Computed defect formation energy and maximum shift of a host atom for aluminium interstitials

The table below has 11 aluminium interstitials in it. The columns are defect formation energy and maximum shift of a host atom. None of it is measured. It all comes from PBE runs in VASP.

```
crystal    crystal structure                                                                      defect  defect formation energy (eV)  max. shift of a host atom (Å)
Al2GaP3                 P3m1                                           Al interstitial, cell of 25 atoms                           3.5                          0.182
Al2AsP                   R3m                                           Al interstitial, cell of 29 atoms                           3.4                          0.212
AlSb                  Cmc2_1  Al interstitial, −1% biaxial strain in the (10-10) plane, cell of 33 atoms                           2.4                          0.080
Li2AlAgN2             Pmn2_1                                           Al interstitial, cell of 25 atoms                          -0.1                          2.201
Al7GaP2N6                 Cm                                           Al interstitial, cell of 33 atoms                           2.9                          0.816
AlIn7N8                P-42m                                           Al interstitial, cell of 33 atoms                           2.0                          0.269
EuAl9Co2              P6/mmm                                           Al interstitial, cell of 25 atoms                           2.0                          1.132
AlInAsP                  R3m                                           Al interstitial, cell of 29 atoms                           2.8                          0.519
AlInSbN                  R3m                                           Al interstitial, cell of 29 atoms                           0.1                          1.657
AlAs             zinc blende                                           Al interstitial, cell of 33 atoms                           4.6                          0.152
Al2GaInO6                 R3                                           Al interstitial, cell of 41 atoms                           3.2                          0.893
```

Which crystal has the highest defect formation energy? That's the Al interstitial in AlAs, at 4.6 eV. The lowest belongs to the Al interstitial in Li2AlAgN2, at -0.1 eV. Put the maximum shift of a host atom next to the defect formation energy. Mostly, when one goes up, the other goes down. Here's an exception. The maximum shift of a host atom of the Al interstitial in Al2AsP, 0.212 Å, is larger than the 0.080 Å of the Al interstitial in AlSb. Even so, the defect formation energy of the Al interstitial in Al2AsP is higher: 3.4 eV, where the Al interstitial in AlSb has 2.4 eV. There are 4 crystals here that contain nitrogen. On average their defect formation energy is 1.2 eV, against 3.1 eV for the remaining ones.

We treat neutral defects only. Atoms are exchanged with the pure elements when we compute the energies.